## Calculated volume per atom and band gap of crystals that contain tellurium

Calculated values of volume per atom and band gap for 8 crystals that contain tellurium follow. Method: RPBE. Program: SIESTA.

| crystal | volume per atom (Å³) | band gap (eV) |
|---|---|---|
| Cs6TeSF2 (Fm-3m) | 41.937 | 1.78 |
| Sc2GeTe4 (I-4m2) | 30.857 | 0.34 |
| GaInTe2 (P4/mmm) | 30.254 | 0.00 |
| ZnTe (wurtzite) | 30.569 | 1.39 |
| Cd3TeC (Pmmm) | 24.478 | 0.00 |
| Sn4PbTe5 (I4/mmm) | 35.068 | 0.37 |
| CdPbTeS (R3m) | 28.995 | 0.45 |
| MgTe (wurtzite) | 35.869 | 2.50 |

Crystals with a larger volume per atom mostly have a larger band gap. Sc2GeTe4 and CdPbTeS run against the tendency. Sc2GeTe4 has the larger volume per atom, 30.857 Å³ against 28.995 Å³, yet the smaller band gap, 0.34 eV against 0.45 eV.